Table of formation energy and density: crystals that contain iridium

We calculated the formation energy and density of 15 crystals that contain iridium with MACE-MPA-0, using MACE. The results are collected in the table. Unlike the other columns, the mean atomic mass is taken from the formula, not from the calculations.

```json
[
  {"crystal": "TaIr3 (Cu3Au type)", "mean atomic mass (u)": 189.4, "formation energy (eV/atom)": -0.680, "density (g/cm³)": 20.81},
  {"crystal": "Co3IrSi4 (R3)", "mean atomic mass (u)": 60.2, "formation energy (eV/atom)": -0.606, "density (g/cm³)": 8.71},
  {"crystal": "NbIr3 (P6_3/mmc)", "mean atomic mass (u)": 167.4, "formation energy (eV/atom)": -0.565, "density (g/cm³)": 18.40},
  {"crystal": "TiIr2W (P4/mmm)", "mean atomic mass (u)": 154.0, "formation energy (eV/atom)": -0.518, "density (g/cm³)": 17.19},
  {"crystal": "LiGa2Ir (Heusler)", "mean atomic mass (u)": 84.7, "formation energy (eV/atom)": -0.511, "density (g/cm³)": 10.06},
  {"crystal": "CoIrSiGe (Pmn2_1)", "mean atomic mass (u)": 88.0, "formation energy (eV/atom)": -0.446, "density (g/cm³)": 10.43},
  {"crystal": "Co2PdIrSi8 (P4/mmm)", "mean atomic mass (u)": 53.4, "formation energy (eV/atom)": -0.416, "density (g/cm³)": 6.21},
  {"crystal": "Al4CuIr (P4/mmm)", "mean atomic mass (u)": 60.6, "formation energy (eV/atom)": -0.374, "density (g/cm³)": 6.01},
  {"crystal": "SrIr2 (cubic Laves)", "mean atomic mass (u)": 157.4, "formation energy (eV/atom)": -0.266, "density (g/cm³)": 13.49},
  {"crystal": "NiIr2Mo2Si4 (P3m1)", "mean atomic mass (u)": 83.0, "formation energy (eV/atom)": -0.182, "density (g/cm³)": 8.81},
  {"crystal": "AlIr2W (Heusler)", "mean atomic mass (u)": 148.8, "formation energy (eV/atom)": -0.162, "density (g/cm³)": 16.67},
  {"crystal": "Co3Ir (Imm2)", "mean atomic mass (u)": 92.3, "formation energy (eV/atom)": 0.021, "density (g/cm³)": 12.80},
  {"crystal": "NiIr (P3m1)", "mean atomic mass (u)": 125.5, "formation energy (eV/atom)": 0.068, "density (g/cm³)": 16.04},
  {"crystal": "PdIr (P4/mmm)", "mean atomic mass (u)": 149.3, "formation energy (eV/atom)": 0.196, "density (g/cm³)": 16.87},
  {"crystal": "Au3Pd3Ir4 (Pmmm)", "mean atomic mass (u)": 167.9, "formation energy (eV/atom)": 0.297, "density (g/cm³)": 17.88}
]
```

As a rule, the mean atomic mass is higher where the density is higher, though the rule is not strict. Compare AlIr2W with SrIr2. The density of AlIr2W is higher (16.67 g/cm³ against 13.49 g/cm³), while its mean atomic mass is lower (148.8 u against 157.4 u), contrary to the tendency. The volume per atom of SrIr2 is 19.38 Å³, that of AlIr2W only 14.82 Å³. This difference accounts for the lower density of SrIr2, despite its heavier atoms, because density is the mean atomic mass divided by the volume per atom. The density ranges from 6.01 g/cm³ for Al4CuIr to 20.81 g/cm³ for TaIr3. If we separate the 4 crystals that contain silicon from the rest, their mean density is 8.54 g/cm³, against 15.11 g/cm³ for the rest.